Volume per atom and effective hole mass for a set of crystals that contain aluminium

Listed below are 10 crystals that contain aluminium together with their volume per atom and effective hole mass, as calculated in the unnamed code at the PBE level.

| crystal | structure | volume per atom (Å³) | hole mass (mₑ) |
|---|---|---|---|
| YAl6GaO12 | P1 | 10.66 | 4.30 |
| Be2Al3GaO8 | Pm | 10.84 | 2.53 |
| AlGa5N6 | Cm | 11.57 | 0.45 |
| Y2Al3BN6 | P3m1 | 12.29 | 1.10 |
| LaScAl2O6 | P2_1/c | 12.32 | 2.49 |
| Al4Bi2O9 | Pbam | 12.36 | 2.17 |
| AlGa5P6 | R3 | 20.87 | 0.27 |
| Al3Ga2As2P3 | Cm | 21.91 | 0.24 |
| AlIn2AsP2 | P3m1 | 25.42 | 0.12 |
| Al5BiSb4 | I-4m2 | 30.74 | 0.13 |

As a general trend, a crystal with a larger volume per atom tends to have a smaller effective hole mass. The trend does not hold for LaScAl2O6 and AlGa5N6. Although the volume per atom of LaScAl2O6 is larger (12.32 Å³ against 11.57 Å³), its effective hole mass of 2.49 mₑ is larger than the 0.45 mₑ of AlGa5N6. Although YAl6GaO12 and Be2Al3GaO8 are almost matched in volume per atom (10.66 Å³ versus 10.84 Å³), they are well apart in effective hole mass (4.30 mₑ versus 2.53 mₑ). Keep in mind that PBE usually overestimates volumes slightly and therefore underestimates densities slightly.